Here we compare 12 crystals that contain indium in terms of their densities of states near the Fermi level. The values were computed with LAK, using VASP. The crystal structures had been relaxed beforehand with r2SCAN. The mean atomic mass column needs no calculation, since it is fixed by the formula of each crystal.

```
crystal,structure,mean atomic mass (u),DOS within 0.2 eV of the Fermi level (states/eV per atom)
GaInBi2,R-3m,150.6,0.56
La2In,P6_3/mmc,130.9,1.32
In3Ag3SnSb,Pm,113.6,0.36
La2InNi2,P4/mbm,102.0,0.67
In2TeS2,I4/mmm,84.3,0.77
Y2GaInAs4,P4/mmm,82.8,0.35
LuAl2InAs4,P4/mmm,80.4,0.28
InCu3,P6_3/mmc,76.4,0.29
In4TeSeO4,Cmmm,73.0,0.19
GaInAsP3,P3m1,58.7,0.11
Li3In2,R-3m,50.1,0.19
ZnIn2GeO6,P4/mmm,46.4,0.13
```

The density of states near the Fermi level is highest for La2In (1.32 states/eV per atom) and lowest for GaInAsP3 (0.11 states/eV per atom). On the whole, the density of states near the Fermi level is higher in crystals whose mean atomic mass is higher, although not in every case. Compare GaInBi2 with In2TeS2. Although GaInBi2 has the higher mean atomic mass (150.6 u versus 84.3 u), its density of states near the Fermi level of 0.56 states/eV per atom is lower than that of In2TeS2, which is 0.77 states/eV per atom.